### Results for films with (110) faces: mean nearest-neighbour distance and surface energy

We calculated the mean nearest-neighbour distance and surface energy of 10 films with (110) faces with optB88-vdW in CP2K and give the results in the table.

```
crystal       crystal structure    film  mean nearest-neighbour distance (Å)  surface energy (J/m²)
TiZn(110)             CsCl type   6.6 Å                                 2.69                  1.941
PtW(110)                 P4/mmm  11.6 Å                                 2.67                  2.865
In(110)                     bcc  10.8 Å                                 3.25                  0.434
ZnSnAs2(110)              I-42d  10.3 Å                                 2.55                  0.690
SnS(110)                   Pnma   7.6 Å                                 2.61                  0.512
NaBi(110)                P4/mmm   7.3 Å                                 3.44                  0.474
SnS2(110)                  Pa-3   6.8 Å                                 2.43                  0.112
AlNi(110)             CsCl type  16.4 Å                                 2.48                  1.674
TiMoN(110)               I4_1md   5.9 Å                                 1.99                  2.863
PtI2(110)                P2_1/c  10.3 Å                                 2.66                  0.340
```

Sorted by mean nearest-neighbour distance, the crystals show no clear pattern in their surface energies. A similar mean nearest-neighbour distance does not mean a similar surface energy: TiZn(110) and PtI2(110) have mean nearest-neighbour distances of 2.69 Å and 2.66 Å but surface energies of 1.941 J/m² and 0.340 J/m².